Band gap, effective hole mass, formation energy and mean nearest-neighbour distance of crystals that contain zinc

For 11 crystals that contain zinc, the band gap, effective hole mass, formation energy and mean nearest-neighbour distance were obtained from vdW-DF-cx calculations carried out with SIESTA, and the results are collected in the following table.

```json
[
  {"crystal": "Mg4ZnCdAs4 (Pm)", "band gap (eV)": 0.5, "hole mass (mₑ)": 0.3, "formation energy (eV/atom)": -0.4715, "mean nearest-neighbour distance (Å)": 2.66},
  {"crystal": "Zn6Se5S (P3m1)", "band gap (eV)": 1.4, "hole mass (mₑ)": 0.3, "formation energy (eV/atom)": -0.6315, "mean nearest-neighbour distance (Å)": 2.44},
  {"crystal": "MgZn3Se4 (P3m1)", "band gap (eV)": 1.5, "hole mass (mₑ)": 0.3, "formation energy (eV/atom)": -0.7697, "mean nearest-neighbour distance (Å)": 2.49},
  {"crystal": "MgZn3S4 (P3m1)", "band gap (eV)": 2.3, "hole mass (mₑ)": 0.5, "formation energy (eV/atom)": -0.9994, "mean nearest-neighbour distance (Å)": 2.37},
  {"crystal": "Mg2ZnCdS4 (Cm)", "band gap (eV)": 2.2, "hole mass (mₑ)": 0.5, "formation energy (eV/atom)": -1.1479, "mean nearest-neighbour distance (Å)": 2.43},
  {"crystal": "ZnGeO2 (Cmc2_1)", "band gap (eV)": 1.2, "hole mass (mₑ)": 0.6, "formation energy (eV/atom)": -1.4153, "mean nearest-neighbour distance (Å)": 1.95},
  {"crystal": "Mg2Zn3CdO6 (Cm)", "band gap (eV)": 1.2, "hole mass (mₑ)": 0.7, "formation energy (eV/atom)": -1.8815, "mean nearest-neighbour distance (Å)": 2.00},
  {"crystal": "Mg2Zn5O7 (R3m)", "band gap (eV)": 1.2, "hole mass (mₑ)": 0.8, "formation energy (eV/atom)": -2.0229, "mean nearest-neighbour distance (Å)": 1.98},
  {"crystal": "Mg2Zn3O5 (I-4m2)", "band gap (eV)": 1.5, "hole mass (mₑ)": 1.0, "formation energy (eV/atom)": -2.1528, "mean nearest-neighbour distance (Å)": 1.99},
  {"crystal": "Mg3Zn2O5 (R-3m)", "band gap (eV)": 2.8, "hole mass (mₑ)": 1.1, "formation energy (eV/atom)": -2.3831, "mean nearest-neighbour distance (Å)": 2.13},
  {"crystal": "Mg5Zn2O7 (Immm)", "band gap (eV)": 2.6, "hole mass (mₑ)": 1.6, "formation energy (eV/atom)": -2.5422, "mean nearest-neighbour distance (Å)": 2.13}
]
```

A larger effective hole mass is usually accompanied by a lower formation energy in this table.